### Crystals of space group R-3m: minimum direct gap and mean nearest-neighbour distance

For 7 crystals of space group R-3m we calculated the minimum direct gap and mean nearest-neighbour distance with WC in Quantum ESPRESSO 7.5. The values are set out in the following table. The mean atomic mass is derived from the formula, not from the calculations.

| crystal | minimum direct gap (eV) | mean nearest-neighbour distance (Å) | mean atomic mass (u) |
|---|---|---|---|
| NaN3 | 4.449 | 1.52 | 16 |
| B6P | 2.421 | 1.76 | 14 |
| LiCoO2 | 1.156 | 1.96 | 24 |
| InAlN2 | 2.183 | 2.14 | 42 |
| ZrRuN2 | 0.711 | 2.18 | 55 |
| NaP3 | 0.751 | 2.24 | 29 |
| Cs2O | 1.470 | 2.81 | 94 |

The largest minimum direct gap belongs to NaN3 (4.449 eV) and the smallest to ZrRuN2 (0.711 eV). There is a general tendency for the mean nearest-neighbour distance to be smaller where the minimum direct gap is larger. This does not hold for every pair. Cs2O has the larger minimum direct gap (1.470 eV against 0.711 eV for ZrRuN2), yet its mean nearest-neighbour distance is larger: 2.81 Å against 2.18 Å.